The table below lists the density, volume per atom and formation energy of 9 crystals that contain zirconium, calculated at the PBEsol level with Quantum ESPRESSO 7.5. The mean atomic mass given in the table follows from the composition alone and does not depend on the calculations.

| crystal | structure | density (g/cm³) | volume per atom (Å³) | mean atomic mass (u) | formation energy (eV/atom) |
|---|---|---|---|---|---|
| Sr2ZrHfO6 | Pmna | 6.6 | 13.61 | 54.1 | −3.44 |
| SrZrO3 | Pnma | 5.5 | 13.67 | 45.4 | −3.40 |
| Zr2HfTiO8 | C2/m | 6.2 | 12.02 | 44.7 | −3.40 |
| KScZr2O6 | I-42m | 4.7 | 12.68 | 36.2 | −3.13 |
| ZrHfNb2O8 | Pmm2 | 7.6 | 10.62 | 48.6 | −2.97 |
| K2ZrWO6 | P4/mmm | 5.7 | 13.18 | 44.9 | −2.51 |
| Zr2HfTi3N6 | C2/m | 7.7 | 10.62 | 49.0 | −1.92 |
| ZrTiN2 | R-3m | 6.6 | 10.55 | 41.8 | −1.92 |
| ZrTi2N3 | P2/m | 6.2 | 10.20 | 38.2 | −1.90 |

In general, a higher formation energy goes along with a smaller volume per atom in this set. For K2ZrWO6 and Zr2HfTiO8 the tendency does not hold. With −2.51 eV/atom, the formation energy of K2ZrWO6 is higher than the −3.40 eV/atom of Zr2HfTiO8, yet its volume per atom, 13.18 Å³, is larger than 12.02 Å³. The largest volume per atom in the table is found for SrZrO3, at 13.67 Å³, and the smallest for ZrTi2N3, at 10.20 Å³. The 6 crystals that contain oxygen have a mean volume per atom of 12.63 Å³, while the remaining ones average 10.46 Å³.

These calculations do not establish that all of the crystals can be made. Some of them exist only on paper.